Minimum direct gap and mean nearest-neighbour distance of films with (001) faces

The table summarizes the minimum direct gap and mean nearest-neighbour distance computed for 8 films with (001) faces, using the PBEsol method as implemented in VASP.

```
crystal        crystal structure                     film  minimum direct gap (eV)  mean nearest-neighbour distance (Å)
SnF2(001)               P4_12_12                   12.4 Å                     3.99                               2.0888
HfO2(001)                      –   10 Å, O at the surface                     3.65                               2.0528
LiScO2(001)             P4_12_12                    6.6 Å                     3.43                               1.9027
Mg2ZnO3(001)                C2/m                   11.3 Å                     2.36                               2.0395
AgCl(001)              rock salt                   10.9 Å                     2.15                               2.6916
Sb2O3(001)                  Pccn                    8.1 Å                     2.14                               2.0054
Al3In2N5(001)                  –  10 Å, In at the surface                     1.53                               2.0281
PbS(001)               rock salt                    9.0 Å                     0.86                               2.8543
```

The minimum direct gap and the mean nearest-neighbour distance of the listed crystals do not appear to be correlated in any clear way. Similar minimum direct gaps are obtained for AgCl(001) and Sb2O3(001) (2.15 eV against 2.14 eV), whereas their mean nearest-neighbour distances are clearly distinct (2.6916 Å against 2.0054 Å). The upper end of the mean nearest-neighbour distance range is occupied by PbS(001) (2.8543 Å) and the lower end by LiScO2(001) (1.9027 Å).